# Table of change in volume per atom and maximum atomic spin moment for point defects in crystals that contain germanium

The table lists change in volume per atom and maximum atomic spin moment for 9 point defects in crystals that contain germanium. All values were calculated at the PBEsol level with the unnamed code.

```
crystal   crystal structure                      defect  change in volume (%)  max. spin moment of an atom (μB)
Ge2N2O               Cmc2_1  In-doped, cell of 40 atoms                  2.45                             0.185
GeO2                   Pbcn  Li-doped, cell of 24 atoms                  1.57                             0.318
SiGe5N8                  Pm   C-doped, cell of 28 atoms                  1.20                             0.404
Ge3N4                  P31c   V-doped, cell of 28 atoms                  0.68                             0.735
MnAlGe               P4/nmm  Sb-doped, cell of 24 atoms                  2.05                             1.844
Ni8Ge                I4/mmm  Fe-doped, cell of 27 atoms                  0.39                             2.687
Fe2Co3Ge              P-3m1  Cr-doped, cell of 36 atoms                  0.27                             2.807
Ge                 P4_32_12  Mn-doped, cell of 48 atoms                 -0.57                             3.148
Ge3Sn                  P3m1  Mn-doped, cell of 36 atoms                 -0.65                             3.151
```

On the whole, the maximum atomic spin moment is smaller in crystals whose change in volume per atom is larger. Sb-doped MnAlGe breaks the pattern when set beside C-doped SiGe5N8. Its change in volume per atom is larger (2.05 % against 1.20 %). Its maximum atomic spin moment, however, is larger (1.844 μB against 0.404 μB). Averaged over the 3 crystals that contain nitrogen, the change in volume per atom is 1.44 %. For the rest it is 0.51 %. In-doped Ge2N2O has the largest change in volume per atom here (2.45 %). Mn-doped Ge3Sn has the smallest (-0.65 %).